Degree of spin polarisation near the Fermi level, net spin moment per atom and density of states near the Fermi level for crystals of three elements

We calculated degree of spin polarisation near the Fermi level, net spin moment per atom and density of states near the Fermi level for 6 crystals of three elements. The method was PW91. The program was GPAW. The results are listed below. The crystal structures were relaxed with PBE+D3(BJ) before these calculations.

<table>
<tr><th>crystal</th><th>degree of spin polarisation (%)</th><th>net moment per atom (μB)</th><th>DOS within 0.2 eV of the Fermi level (states/eV per atom)</th></tr>
<tr><td>VPSe4 (P-6m2)</td><td>12</td><td>0.15</td><td>0.3</td></tr>
<tr><td>VAsSe4 (P-6m2)</td><td>22</td><td>0.15</td><td>0.3</td></tr>
<tr><td>VBiSe4 (P-6m2)</td><td>8</td><td>0.16</td><td>0.5</td></tr>
<tr><td>Fe4Te3S (P4mm)</td><td>8</td><td>0.56</td><td>0.7</td></tr>
<tr><td>Fe4Te3S (Pmm2)</td><td>11</td><td>0.85</td><td>0.7</td></tr>
<tr><td>Fe4Te3S (Amm2)</td><td>3</td><td>0.87</td><td>0.7</td></tr>
</table>

Where the density of states near the Fermi level is higher, the net spin moment per atom is usually larger too. The mean net spin moment per atom is 0.76 μB for the 3 crystals that contain sulfur. For the remaining crystals it is 0.15 μB.